**Calculated Debye temperature and elastic constant C11 of crystals that contain aluminium**

This table collects 12 crystals that contain aluminium together with their Debye temperature and elastic constant C11. The values come from calculations with SevenNet-l3i5, run in SevenNet.

```
crystal                elastic Debye temperature (K)  C11 (GPa)
La3AlO6 (R32)                                  363.7        192
ScAl2InO6 (R3)                                 650.0        350
AlInAu (half-Heusler)                          129.9         98
TiAl4C4 (P-3m1)                                843.2        331
Gd2TiAlO6 (P4/mmm)                             510.5        316
AlInBiAs (R3m)                                 171.1         59
Sc3Al4GaO12 (R3)                               741.5        362
Al4P3N (P-43m)                                 484.5        135
AlGa2N3 (I-4m2)                                643.1        341
YSc2AlN4 (I4/mmm)                              740.1        313
AlGa3Sb3P (P3m1)                               228.0         70
Al6As5P (P3m1)                                 361.3        119
```

Of all the crystals in the table, Sc3Al4GaO12 has the highest elastic constant C11, 362 GPa, and AlInBiAs has the lowest, 59 GPa. As a general tendency, the Debye temperature is higher where the elastic constant C11 is higher. ScAl2InO6 and TiAl4C4 go against this. With 350 GPa, ScAl2InO6 has the higher elastic constant C11 (for TiAl4C4 it is 331 GPa), but the Debye temperature of ScAl2InO6, 650.0 K, is lower than that of TiAl4C4, 843.2 K. The crystals that contain scandium, 3 in all, have a mean elastic constant C11 of 342 GPa, while the other crystals have a mean of 185 GPa.